r2SCAN0 calculations in VASP gave the volume per atom, density and band gap listed here for 9 crystals of two elements. The column of mean atomic mass is taken from the formula alone.

```
crystal             mean atomic mass (u)  volume per atom (Å³)  density (g/cm³)  band gap (eV)
CsI (CsCl type)                    129.9                48.925             4.41           5.87
BaTe (rock salt)                   132.5                44.076             4.99           3.20
AgI (zinc blende)                  117.4                35.566             5.48           3.44
K2S (antifluorite)                  36.8                33.843             1.80           4.19
NaI (CsCl type)                     74.9                32.982             3.77           4.38
GaSb (zinc blende)                  95.7                28.053             5.67           1.99
CaSe (rock salt)                    59.5                26.132             3.78           4.00
ZrS2 (CdI2 type)                    51.8                22.827             3.77           2.60
AgCl (CsCl type)                    71.7                19.576             6.08           3.12
```

Crystals with a larger volume per atom mostly have a higher mean atomic mass as well. K2S goes against this: its volume per atom is larger than that of AgCl (33.843 Å³ against 19.576 Å³), yet its mean atomic mass is lower (36.8 u against 71.7 u).

Averaged over the 3 crystals that contain iodine, the volume per atom is 39.158 Å³, against 29.085 Å³ for the remainder. Of all entries, CsI has the largest volume per atom, at 48.925 Å³, while AgCl has the smallest, at 19.576 Å³.